The substitution energy and maximum gap near the Fermi level of point defects in crystals that contain silver

Here we turn to 9 point defects in crystals that contain silver. Their substitution energy and maximum gap near the Fermi level, as calculated with r2SCAN in the unnamed plane-wave code, are listed in the table that follows.

\begin{tabular}{lrrrr}
\hline
crystal & crystal structure & defect & substitution energy (eV) & max. gap near the Fermi level (eV) \\
\hline
BeAg2SnS4 & I-4 & V-doped, cell of 32 atoms & -1.2 & 0.479 \\
Ag2SeO4 & Fddd & Zn-doped, cell of 28 atoms & -0.8 & 0.568 \\
InAgSe2 & I-42d & Zn-doped, cell of 32 atoms & -0.1 & 0.328 \\
AlAgO2 & P6\_3/mmc & Au-doped, cell of 32 atoms & 0.2 & 1.565 \\
In2Ag2Se3S & C2 & Cl-doped, cell of 32 atoms & 0.5 & 0.490 \\
Ag3Br2Cl & P-3m1 & Zn-doped, cell of 24 atoms & 0.7 & 0.955 \\
Ga2Ag2TeS3 & C2 & Br-doped, cell of 32 atoms & 1.4 & 1.108 \\
AlAgTe2 & I-42d & Ge-doped, cell of 32 atoms & 2.3 & 1.153 \\
MgInAg2F7 & Imma & Tl-doped, cell of 44 atoms & 3.3 & 1.463 \\
\hline
\end{tabular}

The table suggests that the maximum gap near the Fermi level generally follows the substitution energy: crystals whose substitution energy is higher mostly have a maximum gap near the Fermi level that is larger too. Looking closely, Br-doped Ga2Ag2TeS3 and Au-doped AlAgO2 do not fit the pattern. The substitution energy is 1.4 eV for Br-doped Ga2Ag2TeS3 and 0.2 eV for Au-doped AlAgO2, while the maximum gap near the Fermi level is 1.108 eV for Br-doped Ga2Ag2TeS3 and 1.565 eV for Au-doped AlAgO2, so the maximum gap near the Fermi level of Br-doped Ga2Ag2TeS3 is smaller. Splitting the table into the 3 crystals that contain selenium and those that do not, we find mean values of the substitution energy of -0.1 eV and 1.1 eV respectively. The substitution energy is highest for Tl-doped MgInAg2F7, where it reaches 3.3 eV, and lowest for V-doped BeAg2SnS4, where it comes to -1.2 eV.